This file holds Debye temperature, band gap and longitudinal speed of sound for 12 crystals of space group Fm-3m. The values come from PBEsol calculations run in VASP.

\begin{tabular}{lrrr}
\hline
crystal & elastic Debye temperature (K) & band gap (eV) & longitudinal speed of sound (km/s) \\
\hline
Ta3Fe & 293 & 0.0 & 4.53 \\
WMo3 & 435 & 0.0 & 6.10 \\
Ba2ZrTaO6 & 482 & 0.0 & 6.32 \\
Cr3Mo & 549 & 0.0 & 7.19 \\
Cr3W & 485 & 0.0 & 6.35 \\
Ba3Sr & 111 & 0.0 & 2.23 \\
KW3 & 259 & 0.0 & 4.20 \\
Ba3Li & 90 & 0.0 & 1.72 \\
Cu7W & 342 & 0.0 & 4.90 \\
KLaTi2O6 & 677 & 1.7 & 8.11 \\
Na2TaNbO6 & 640 & 1.9 & 7.89 \\
Ca2HfGeO6 & 554 & 4.5 & 7.11 \\
\hline
\end{tabular}

The table shows a trend. Where the Debye temperature is higher, the longitudinal speed of sound is mostly higher. The trend does not hold for Ca2HfGeO6 and Cr3Mo. Debye temperature: 554 K for Ca2HfGeO6, 549 K for Cr3Mo. Longitudinal speed of sound: 7.11 km/s for Ca2HfGeO6, 7.19 km/s for Cr3Mo. So Ca2HfGeO6 has the higher Debye temperature, but its longitudinal speed of sound is lower. The 4 crystals that contain oxygen have a mean Debye temperature of 588 K. The others have a mean of 320 K.